This table contains longitudinal speed of sound, elastic constant C12 and Debye temperature of 14 crystals of space group P4/mbm. The values come from PBEsol calculations run in VASP.

| crystal | longitudinal speed of sound (km/s) | C12 (GPa) | elastic Debye temperature (K) |
|---|---|---|---|
| ScB2C2 | 10.20 | 283.82 | 942.03 |
| Ga2Mo3 | 6.08 | 195.74 | 437.40 |
| SrTiO3 | 8.14 | 111.23 | 691.24 |
| Ta3Be2 | 5.05 | 98.24 | 394.51 |
| Ta3B2 | 5.99 | 121.35 | 513.77 |
| Ti2IrSi2 | 6.75 | 153.77 | 537.46 |
| SrZrO3 | 7.18 | 91.54 | 573.91 |
| Ta3Ga2 | 5.09 | 125.28 | 382.96 |
| NaTaO3 | 6.52 | 73.03 | 582.12 |
| TiTa2Si2 | 6.16 | 103.77 | 486.48 |
| YB2C2 | 9.00 | 213.86 | 832.12 |
| LaB2C2 | 7.87 | 179.05 | 695.24 |
| Cs2IF | 2.19 | 8.00 | 116.67 |
| Cr3B2 | 9.48 | 166.69 | 904.80 |

Where the longitudinal speed of sound is higher, the Debye temperature is usually higher too. Compared with Ta3B2, Ga2Mo3 has a higher longitudinal speed of sound (6.08 km/s against 5.99 km/s) but a lower Debye temperature (437.40 K against 513.77 K), contrary to the tendency.